Transverse speed of sound, basal-plane thermal expansion coefficient at 300 K, heat capacity at 300 K and minimum optical phonon frequency of crystals of four elements

Table 1 gives calculated values of transverse speed of sound, basal-plane thermal expansion coefficient at 300 K, heat capacity at 300 K and minimum optical phonon frequency for 14 crystals of four elements. The calculations used PBEsol and were run in VASP 6.6.1.

```
crystal           transverse speed of sound (km/s)  basal-plane thermal expansion coefficient at 300 K (×10⁻⁶/K)  isobaric heat capacity at 300 K (J/(K·mol of atoms))  min. optical phonon at Γ (cm⁻¹)
AlBAsN (R3m)                                 4.929                                                          4.33                                                    17                              151
HfTiCN (P4/mmm)                              4.557                                                          5.95                                                    19                              226
YSc2InN4 (R-3m)                              4.509                                                          8.99                                                    20                               96
AlB2SbP2 (P3m1)                              4.339                                                          4.56                                                    19                               91
TiAlRhRu (P4mm)                              3.595                                                          7.02                                                    23                              156
AlBSbN (R3m)                                 3.391                                                          5.00                                                    19                               77
BaAlSiH (P3m1)                               3.235                                                          6.85                                                    19                              147
BaGaSiH (P3m1)                               2.928                                                          8.93                                                    19                              117
SrGaGeH (P3m1)                               2.870                                                         10.69                                                    20                              119
BaGaGeH (P3m1)                               2.614                                                         10.76                                                    20                              105
BaScGeH (P-6m2)                              2.428                                                          5.29                                                    21                               98
Zn2CdTeS2 (P3m1)                             2.161                                                          7.51                                                    23                               41
SnPb2Se2S (I4mm)                             2.004                                                         19.85                                                    25                               28
MgPbTeSe (R3m)                               1.973                                                         17.47                                                    25                               65
```

SnPb2Se2S shows the largest basal-plane thermal expansion coefficient at 300 K in the table, with 19.85 ×10⁻⁶/K. AlBAsN lies at the other end, with 4.33 ×10⁻⁶/K. Crystals with a larger basal-plane thermal expansion coefficient at 300 K tend to have a higher heat capacity at 300 K.

A counterexample is found in BaGaSiH and BaScGeH. With 8.93 ×10⁻⁶/K against 5.29 ×10⁻⁶/K, BaGaSiH has the larger basal-plane thermal expansion coefficient at 300 K. With 19 J/(K·mol of atoms) against 21 J/(K·mol of atoms), its heat capacity at 300 K is still lower than that of BaScGeH. The tendency also fails for SrGaGeH and TiAlRhRu. Of the two, SrGaGeH has the larger basal-plane thermal expansion coefficient at 300 K, at 10.69 ×10⁻⁶/K, while TiAlRhRu has 7.02 ×10⁻⁶/K. The heat capacity at 300 K of SrGaGeH, at 20 J/(K·mol of atoms), is lower than that of TiAlRhRu, at 23 J/(K·mol of atoms). Crystals that contain boron number 3 in this table. Their mean basal-plane thermal expansion coefficient at 300 K is 4.63 ×10⁻⁶/K, compared with 9.94 ×10⁻⁶/K for the others.